# Table of elastic constant C44, maximum zone-centre phonon frequency without LO shift and longitudinal speed of sound for crystals of two elements

The following elastic constant C44, maximum zone-centre phonon frequency without LO shift and longitudinal speed of sound of 12 crystals of two elements were calculated with UPET at the PET-OMAD-S level.

```
crystal,structure,C44 (GPa),"max. phonon at Γ, no LO shift (cm⁻¹)",longitudinal speed of sound (km/s)
LaBi3,Cu3Au type,16.72,98,2.48
BaS3,P-42_1m,26.42,460,4.20
SrS,rock salt,24.03,183,5.02
Ni3Sn,Cu3Au type,99.94,258,5.38
Ag2Sb,R-3m,28.70,152,3.46
TaW,Fd-3m,70.08,202,4.20
PdS,P4_2/mmc,13.64,412,4.54
TaNb,P4/nmm,19.62,200,3.84
SrSi2,R-3m,40.76,393,5.74
VZn3,Cu3Au type,86.62,276,5.38
GaAs,Pa-3,39.35,240,4.39
Bi4Te3,R-3m,31.16,130,2.55
```

Among these crystals, the highest longitudinal speed of sound belongs to SrSi2 and the lowest longitudinal speed of sound to LaBi3. A higher longitudinal speed of sound generally goes with a higher maximum zone-centre phonon frequency without LO shift across these crystals. Compare Ni3Sn with BaS3: the longitudinal speed of sound is 5.38 km/s against 4.20 km/s, while the maximum zone-centre phonon frequency without LO shift is 258 cm⁻¹ against 460 cm⁻¹, so the maximum zone-centre phonon frequency without LO shift of Ni3Sn is lower despite its higher longitudinal speed of sound.